For 17 crystals that contain selenium, the mean nearest-neighbour distance, Young's modulus, elastic constant C12 and transverse speed of sound were calculated with PBE, using the unnamed plane-wave code, and the results are collected in the following table.

| crystal | structure | mean nearest-neighbour distance (Å) | Young's modulus (GPa) | C12 (GPa) | transverse speed of sound (km/s) |
|---|---|---|---|---|---|
| ZnBe3Se4 | P-43m | 2.2864 | 109 | 49 | 3.12 |
| ZnNiSe2 | R-3m | 2.5428 | 82 | 59 | 2.13 |
| Mg2SnSe3 | P-3m1 | 2.8189 | 80 | 35 | 2.57 |
| SnSe | rock salt | 3.0310 | 72 | 11 | 2.21 |
| SnPb2Se3 | P-3m1 | 3.0721 | 70 | 24 | 1.96 |
| Zn6Te2SeS3 | P31m | 2.4257 | 69 | 39 | 2.35 |
| Cd2SnSe3 | P-3m1 | 2.9037 | 65 | 40 | 1.96 |
| Zn3Te2Se | P3m1 | 2.5769 | 60 | 31 | 2.10 |
| ZnCd2Se2S | I-4m2 | 2.5364 | 51 | 27 | 1.95 |
| Mg2Zn3Te3Se2 | R3m | 2.6277 | 50 | 30 | 2.05 |
| PdSe2 | Pa-3 | 2.4993 | 48 | 77 | 1.55 |
| SnSe2 | Fd-3m | 2.7509 | 47 | 22 | 1.87 |
| Mg6Te2SeS3 | P31m | 2.5367 | 42 | 35 | 2.32 |
| Mg6TeSe4S | P3m1 | 2.5836 | 41 | 35 | 2.21 |
| Cd2HgSe2S | I-4m2 | 2.6359 | 41 | 28 | 1.60 |
| CdHg2Se3 | P3m1 | 2.6984 | 38 | 34 | 1.43 |
| MgHgTeSe | R3m | 2.7191 | 37 | 30 | 1.56 |

- Within this set, the highest Young's modulus belongs to ZnBe3Se4 (109 GPa), while the lowest Young's modulus is found for MgHgTeSe (37 GPa).
- Crystals with a higher transverse speed of sound tend, on the whole, to have a higher Young's modulus as well.
- Mg6Te2SeS3 departs from this tendency. Its transverse speed of sound is higher than that of SnPb2Se3 (2.32 km/s against 1.96 km/s), yet its Young's modulus is lower (42 GPa against 70 GPa).
- Another such case is that of Mg6TeSe4S and ZnCd2Se2S. The transverse speed of sound of Mg6TeSe4S, 2.21 km/s, is higher than that of ZnCd2Se2S, 1.95 km/s, whereas the Young's modulus of Mg6TeSe4S (41 GPa) is lower than that of ZnCd2Se2S (51 GPa).
- Separating out the 3 crystals that contain mercury gives a mean Young's modulus of 39 GPa for this group and 63 GPa for the others.